We start from 14 crystals of space group I-42m that contain gold. For each of them the table gives the density, formation energy and lattice parameter a, calculated at the r2SCAN level with the unnamed code.

```json
[
  {"crystal": "Au3PS4", "density (g/cm³)": 7.399, "formation energy (eV/atom)": 0.01, "a (Å)": 5.58},
  {"crystal": "Au2HgSiTe4", "density (g/cm³)": 7.596, "formation energy (eV/atom)": -0.07, "a (Å)": 6.35},
  {"crystal": "CdAu2GeTe4", "density (g/cm³)": 7.147, "formation energy (eV/atom)": -0.15, "a (Å)": 6.37},
  {"crystal": "CdAu2SiTe4", "density (g/cm³)": 7.018, "formation energy (eV/atom)": -0.15, "a (Å)": 6.33},
  {"crystal": "Au2HgSiSe4", "density (g/cm³)": 7.639, "formation energy (eV/atom)": -0.16, "a (Å)": 5.94},
  {"crystal": "CdAu2SnTe4", "density (g/cm³)": 7.082, "formation energy (eV/atom)": -0.20, "a (Å)": 6.45},
  {"crystal": "ZnAu2SnSe4", "density (g/cm³)": 7.129, "formation energy (eV/atom)": -0.27, "a (Å)": 5.83},
  {"crystal": "ZnAu2GeS4", "density (g/cm³)": 6.479, "formation energy (eV/atom)": -0.29, "a (Å)": 5.36},
  {"crystal": "ZnAu2SnS4", "density (g/cm³)": 6.489, "formation energy (eV/atom)": -0.32, "a (Å)": 5.53},
  {"crystal": "Zr3HfIn6Au6", "density (g/cm³)": 12.055, "formation energy (eV/atom)": -0.39, "a (Å)": 6.05},
  {"crystal": "ZnAu2SiS4", "density (g/cm³)": 6.252, "formation energy (eV/atom)": -0.41, "a (Å)": 5.29},
  {"crystal": "Zn2AlAuTe4", "density (g/cm³)": 6.132, "formation energy (eV/atom)": -0.46, "a (Å)": 6.19},
  {"crystal": "Mg2AlAuTe4", "density (g/cm³)": 5.106, "formation energy (eV/atom)": -0.69, "a (Å)": 6.37},
  {"crystal": "Mg2GaAuS4", "density (g/cm³)": 4.210, "formation energy (eV/atom)": -1.07, "a (Å)": 5.69}
]
```

In most cases, the crystal with the higher density also has the higher formation energy. A counterexample is found in Zr3HfIn6Au6 and CdAu2SiTe4: 12.055 g/cm³ against 7.018 g/cm³ in density, so Zr3HfIn6Au6 has the higher density, but −0.39 eV/atom against −0.15 eV/atom in formation energy, so its formation energy is lower. Consider CdAu2SiTe4 7.018 g/cm³, CdAu2GeTe4 7.147 g/cm³, CdAu2SnTe4 7.082 g/cm³. Only one element changes, down a group, and the density goes up at some steps and down at others. No crystal in the table exceeds Zr3HfIn6Au6 in density (12.055 g/cm³), and none falls below Mg2GaAuS4 (4.210 g/cm³).

A calculation like this cannot show that a crystal can be made, and some of the crystals listed have so far existed only on paper.